# Numerical experiment: work function and density of states near the Fermi level of films that contain niobium

BLYP calculations in SIESTA supplied the work function and density of states near the Fermi level of the 6 films that contain niobium in the following table. Geometries were taken from a prior relaxation with PBE.

| crystal | crystal structure | film | work function (eV) | DOS within 0.2 eV of the Fermi level (states/eV per atom) |
|---|---|---|---|---|
| NbVC2(10-10) | R-3m | 5.3 Å | 3.668 | 0.504 |
| NbWCN(11-20) | P3m1 | 8.8 Å | 3.677 | 0.523 |
| NbN(10-10) | NiAs type | 7.7 Å | 2.756 | 0.464 |
| NbW(010) | Cmmm | 9.1 Å | 3.727 | 0.909 |
| HfNbO4(001) | P2_1/c | 8.0 Å | 3.166 | 0.634 |
| Nb2CS(010) | Imm2 | 7.9 Å | 3.757 | 0.693 |

Sorting the table by density of states near the Fermi level shows the work function increasing for the most part. NbW(010) and Nb2CS(010) do not fit the pattern. With 0.909 states/eV per atom, NbW(010) has a higher density of states near the Fermi level than Nb2CS(010) with 0.693 states/eV per atom, yet the work function of NbW(010) (3.727 eV) is smaller than that of Nb2CS(010) (3.757 eV). NbW(010) shows the highest density of states near the Fermi level in the table (0.909 states/eV per atom), NbN(10-10) the lowest (0.464 states/eV per atom).